# Crystals of four elements and their elastic constant C12, density, minimum optical phonon frequency and elastic constant C11

Listed here are 12 crystals of four elements together with their elastic constant C12, density, minimum optical phonon frequency and elastic constant C11. The calculations used PET-MAD-S 1.6+D3(BJ) as implemented in UPET.

| crystal | structure | C12 (GPa) | density (g/cm³) | min. optical phonon at Γ (cm⁻¹) | C11 (GPa) |
|---|---|---|---|---|---|
| Lu2ScInN4 | I-4m2 | 81.1 | 9.4 | 137 | 368.0 |
| YScInN3 | I4mm | 75.9 | 6.3 | 123 | 349.1 |
| AlTlAsP | P3m1 | 50.5 | 5.6 | 54 | 105.0 |
| SnPbAsP | R3m | 22.9 | 5.5 | 36 | 69.3 |
| HfGeSeS3 | P3m1 | 42.1 | 5.4 | 23 | 125.9 |
| AlGa3In3As7 | R3m | 39.5 | 5.3 | 28 | 109.1 |
| CuAgBrCl | P3m1 | 38.4 | 5.0 | 16 | 45.0 |
| Ga3InSe3S | P3m1 | 26.9 | 5.0 | 20 | 93.0 |
| La2SeCl2F2 | R-3m | 61.9 | 5.0 | 53 | 127.3 |
| BeCdSeS | R3m | 40.1 | 4.7 | 67 | 99.9 |
| Rb2BaZnF6 | P4/mmm | 17.6 | 4.1 | -183 | 95.6 |
| Rb4TiPtCl12 | P-3m1 | 12.7 | 3.5 | 21 | 42.1 |

Crystals with a higher density mostly have a higher elastic constant C12 as well. SnPbAsP and La2SeCl2F2 go against this: SnPbAsP has the higher density of the two (5.5 g/cm³ against 5.0 g/cm³), yet its elastic constant C12 is lower, 22.9 GPa against 61.9 GPa.

Split by whether they contain indium, the crystals differ in mean density: 6.5 g/cm³ for those 4, 4.8 g/cm³ for the others. Of all entries, Lu2ScInN4 has the highest density (9.4 g/cm³) and Rb4TiPtCl12 the lowest (3.5 g/cm³). A negative phonon frequency in this table marks an imaginary mode, and such a mode shows that the structure is not stable in this form.